**Table of lattice parameter a and minimum direct gap for crystals of space group P4mm that contain oxygen**

This table collects calculated lattice parameter a and minimum direct gap for 6 crystals of space group P4mm that contain oxygen. All values come from MS0 calculations carried out in VASP.

| crystal | a (Å) | minimum direct gap (eV) |
|---|---|---|
| LiNbO3 | 3.886 | 3.092 |
| RbNbO3 | 3.816 | 3.049 |
| NaNbO3 | 3.897 | 3.042 |
| CaTaNO2 | 3.825 | 2.772 |
| BaTaNO2 | 4.041 | 2.108 |
| SrTaNO2 | 3.962 | 2.017 |

There is a general tendency for the lattice parameter a to be smaller in crystals with a larger minimum direct gap. One exception is LiNbO3: its minimum direct gap of 3.092 eV is larger than the 3.049 eV of RbNbO3, but its lattice parameter a, 3.886 Å, is larger than that of RbNbO3, 3.816 Å.